# Table of elastic constant C13 and electronic permittivity for crystals of space group P-3m1 that contain oxygen

The elastic constant C13 and electronic permittivity of 13 crystals of space group P-3m1 that contain oxygen follow. They were calculated with the unnamed code, using PBEsol.

\begin{tabular}{lrr}
\hline
crystal & C13 (GPa) & electronic relative permittivity \\
\hline
Ba2Ti3PbO9 & 105 & 7.295 \\
Ba2CaTi3O9 & 105 & 6.593 \\
Ba3Zr2PbO9 & 98 & 5.091 \\
La2O3 & 86 & 4.888 \\
Ba3Zr2HfO9 & 107 & 4.878 \\
Ba3ZrSn2O9 & 95 & 4.715 \\
Ba3HfSn2O9 & 96 & 4.671 \\
Lu2O3 & 111 & 4.632 \\
Ca2ZnO3 & 80 & 4.322 \\
SrCaO2 & 33 & 3.990 \\
ScInW2O8 & 19 & 3.657 \\
K3NaTe2O8 & 11 & 2.776 \\
K3NaSe2O8 & 13 & 2.558 \\
\hline
\end{tabular}

There is a positive tendency. Where the elastic constant C13 is higher, the electronic permittivity is mostly higher too. Compare Lu2O3 and Ba3Zr2PbO9. The elastic constant C13 of Lu2O3 is higher: 111 GPa against 98 GPa. But its electronic permittivity is lower: 4.632 against 5.091. The highest electronic permittivity belongs to Ba2Ti3PbO9, at 7.295. The lowest electronic permittivity belongs to K3NaSe2O8, at 2.558. A close elastic constant C13 does not imply a close electronic permittivity. For Ba2Ti3PbO9 the values are 105 GPa and 7.295. For Ba3Zr2HfO9 they are 107 GPa and 4.878. For the 6 crystals that contain barium, the electronic permittivity averages 5.540. The remaining crystals average 3.832.